Calculated band gaps of crystals that contain oxygen

For 11 crystals that contain oxygen, the band gaps were determined by calculation. The method was PBEsol and the code was SIESTA. The calculations employ structures relaxed in advance with r2SCAN. The mean atomic mass listed in the table is obtained from the composition alone and not from the calculations.

| crystal | structure | mean atomic mass (u) | band gap (eV) |
|---|---|---|---|
| TlCuO2 | P6_3/mmc | 74.98 | 0.0 |
| TaAgO3 | Fd-3m | 67.36 | 0.9 |
| TiRu2BiO6 | R3 | 55.50 | 0.0 |
| NbGaO2 | R-3m | 48.66 | 0.0 |
| BaY2FeO6 | R-3 | 46.70 | 0.0 |
| MgSb2O6 | P4_2/mnm | 40.42 | 1.1 |
| HfSi2GeO8 | C2 | 36.27 | 4.6 |
| MgCuO2 | Cmme | 29.96 | 0.0 |
| Ti2SiGeO8 | Immm | 27.04 | 1.0 |
| GaBO3 | R-3c | 25.71 | 4.1 |
| MgSO4 | Cmcm | 20.06 | 5.8 |

A higher mean atomic mass is, for the most part, accompanied by a smaller band gap. TaAgO3 and BaY2FeO6 run counter to this tendency. The mean atomic mass of TaAgO3 (67.36 u) exceeds that of BaY2FeO6 (46.70 u), whereas the band gap of TaAgO3 (0.9 eV) is larger than that of BaY2FeO6 (0.0 eV).